The table lists the mean nearest-neighbour distance and formation energy of 13 crystals that contain sulfur, calculated with PBE+D3 in SIESTA.

```json
[
  {"crystal": "CdSO4", "structure": "Pmn2_1", "mean nearest-neighbour distance (Å)": 1.64, "formation energy (eV/atom)": -1.337},
  {"crystal": "Si2SnS3O3", "structure": "P1", "mean nearest-neighbour distance (Å)": 1.85, "formation energy (eV/atom)": -1.448},
  {"crystal": "Al2S3", "structure": "R-3c", "mean nearest-neighbour distance (Å)": 2.39, "formation energy (eV/atom)": -1.199},
  {"crystal": "Zn3HgTeS3", "structure": "Cm", "mean nearest-neighbour distance (Å)": 2.43, "formation energy (eV/atom)": -0.553},
  {"crystal": "MgZnCd2S4", "structure": "P222_1", "mean nearest-neighbour distance (Å)": 2.43, "formation energy (eV/atom)": -0.971},
  {"crystal": "Ga2SeS", "structure": "P-6m2", "mean nearest-neighbour distance (Å)": 2.43, "formation energy (eV/atom)": -0.682},
  {"crystal": "Na3AsS4", "structure": "P-42_1c", "mean nearest-neighbour distance (Å)": 2.48, "formation energy (eV/atom)": -0.929},
  {"crystal": "Mg8TeSeS6", "structure": "Pm", "mean nearest-neighbour distance (Å)": 2.49, "formation energy (eV/atom)": -1.405},
  {"crystal": "Cd7Se2S5", "structure": "I-4m2", "mean nearest-neighbour distance (Å)": 2.57, "formation energy (eV/atom)": -0.692},
  {"crystal": "Cd3HgTeS3", "structure": "Cm", "mean nearest-neighbour distance (Å)": 2.58, "formation energy (eV/atom)": -0.540},
  {"crystal": "Hg7Se2S5", "structure": "I-4m2", "mean nearest-neighbour distance (Å)": 2.59, "formation energy (eV/atom)": -0.308},
  {"crystal": "In2SeS", "structure": "P-6m2", "mean nearest-neighbour distance (Å)": 2.63, "formation energy (eV/atom)": -0.602},
  {"crystal": "SbSI", "structure": "Pnma", "mean nearest-neighbour distance (Å)": 2.75, "formation energy (eV/atom)": -0.585}
]
```

Where the mean nearest-neighbour distance is larger, the formation energy tends to be higher as well. An exception: Cd7Se2S5 has a larger mean nearest-neighbour distance than Zn3HgTeS3 (2.57 Å against 2.43 Å), and still its formation energy of −0.692 eV/atom is lower than that of Zn3HgTeS3, −0.553 eV/atom. SbSI has the largest mean nearest-neighbour distance in the table, 2.75 Å. CdSO4 has the smallest mean nearest-neighbour distance, 1.64 Å.